For 12 crystals of space group P6_3/mmc, the table lists density, entropy at 298 K and elastic constant C12 as calculated at the PBEsol level in VASP 6.6.1.

| crystal | density (g/cm³) | entropy at 298 K (J/(K·mol of atoms)) | C12 (GPa) |
|---|---|---|---|
| ScInO3 | 5.4 | 19.8 | 171.84 |
| YN | 5.1 | 20.7 | 146.48 |
| InAuO2 | 9.7 | 27.2 | 81.18 |
| ScAuO2 | 8.4 | 25.1 | 76.14 |
| HfBeSi | 8.6 | 20.8 | 75.56 |
| KHgAs | 5.9 | 47.9 | 41.29 |
| NaNbSe2 | 5.7 | 30.9 | 40.43 |
| Li3Sb | 3.1 | 27.8 | 16.11 |
| Na3Sb | 2.7 | 42.7 | 15.55 |
| K3P | 1.8 | 45.6 | 14.73 |
| BaMg2 | 3.2 | 42.1 | 14.72 |
| K3Sb | 2.4 | 51.0 | 11.48 |

The entropy at 298 K is highest for K3Sb and lowest for ScInO3. Where the elastic constant C12 is higher, the entropy at 298 K tends to be lower. KHgAs and BaMg2 go against this: KHgAs has the higher elastic constant C12 of the two (41.29 GPa against 14.72 GPa), yet its entropy at 298 K is higher (47.9 J/(K·mol of atoms) against 42.1 J/(K·mol of atoms)).